Results for crystals that contain aluminium: effective hole masses

The table lists the effective hole masses of 15 crystals that contain aluminium, calculated with PBEsol in SIESTA 5.4.2. Structure relaxation was done earlier, with r2SCAN. Only the mean atomic mass is not a calculated value. It is derived from the formula.

```
crystal            structure  hole mass (mₑ)  mean atomic mass (u)
LiAlO2                Pna2_1             2.9                 16.48
ScAlO3      cubic perovskite             0.6                 23.99
ScAlO3                   R3c             1.1                 23.99
ScAl4InN6               C2/m             0.5                 29.31
Sc3Al2InN6               P-1             0.5                 32.31
Ga3AlN4                   Pm             0.6                 36.52
BaZrAl2O6             P4/mmm             0.8                 37.85
BaAl2SnO6                R32             1.0                 40.60
ZrAl2PbO6                R32             1.2                 44.84
Sc2AlIn3N6              C2/m             0.5                 45.45
Al6As5P                   Pm             0.3                 47.29
AlIn3N4                   Pm             0.2                 53.43
GaAlAs2                 P3m1             0.2                 61.64
AlGa2As3              Cmc2_1             0.2                 65.20
Al6Sb5P                   Pm             0.2                 66.81
```

Averaged over the 6 crystals that contain oxygen, the effective hole mass is 1.3 mₑ. For the rest it is 0.4 mₑ. The effective hole mass mostly runs against the mean atomic mass. A crystal whose mean atomic mass is higher usually has a smaller effective hole mass. An exception appears with ZrAl2PbO6, whose mean atomic mass of 44.84 u exceeds that of ScAl4InN6 (29.31 u). Its effective hole mass, 1.2 mₑ, is nevertheless larger than that of ScAl4InN6, 0.5 mₑ.